We ran PBEsol in VASP on 11 point defects in crystals that contain nickel. What came out is the distance to the site's neighbours and change in volume per atom you see in the table.

```
crystal	crystal structure	defect	mean distance to neighbours (Å)	change in volume (%)
Al5Ni	C2/m	20% Ge, +4.5% biaxial strain in the (001) plane	2.823	0.298
InNi2SbO6	R3	Sn-doped, cell of 40 atoms	2.133	0.570
Co3NiSi8	I4/mmm	12.5% Ge	2.351	1.806
CoNiB2	Amm2	8.33% C	1.664	-0.242
Fe2CoNi2	I4mm	25% Al	2.509	1.630
AlNiCu	P3m1	25% Ge	2.588	0.355
KNiF3	cubic perovskite	Al-doped, cell of 30 atoms	1.826	0.992
ZrNi	Cmcm	8.33% Mn	2.656	-0.277
LuNiBi	half-Heusler	25% Au	2.861	5.726
HfNi2	cubic Laves	Zr-doped, cell of 24 atoms	2.869	0.269
TiNiO3	R-3	Ta-doped, cell of 40 atoms	1.998	1.398
```

The distance to the site's neighbours doesn't tell you much about the change in volume per atom here. They aren't related in any clear way. LuNiBi with 25% Au and Zr-doped HfNi2 have nearly equal distances to the site's neighbours, 2.861 Å and 2.869 Å. Their changes in volume per atom differ clearly, 5.726 % and 0.269 %.